## Crystals of space group Pc that contain sulfur: calculated lattice parameter b and volume per atom

The table below lists the lattice parameter b and volume per atom of 8 crystals of space group Pc that contain sulfur, calculated at the MACE-MPA-0 level with MACE.

```
crystal	b (Å)	volume per atom (Å³)
ZrHfS4	6.404	20.222
Li2MnSnS4	6.887	22.477
HfTiS4	6.260	18.620
HfVS4	6.173	17.994
Li2ZnSnS4	6.801	21.965
ZrVS4	6.245	18.178
SnSeS	8.379	30.995
Ga2Cu2Te3S	8.385	25.946
```

The volume per atom ranges from 17.994 Å³ for HfVS4 to 30.995 Å³ for SnSeS. A larger lattice parameter b is mostly found in crystals whose volume per atom is also larger.

For SnSeS and Ga2Cu2Te3S the tendency does not hold. With 30.995 Å³, the volume per atom of SnSeS is larger than the 25.946 Å³ of Ga2Cu2Te3S, yet its lattice parameter b, 8.379 Å, is smaller than 8.385 Å. A mean volume per atom of 18.945 Å³ is found for the 3 crystals that contain hafnium, against 23.912 Å³ for the remaining crystals.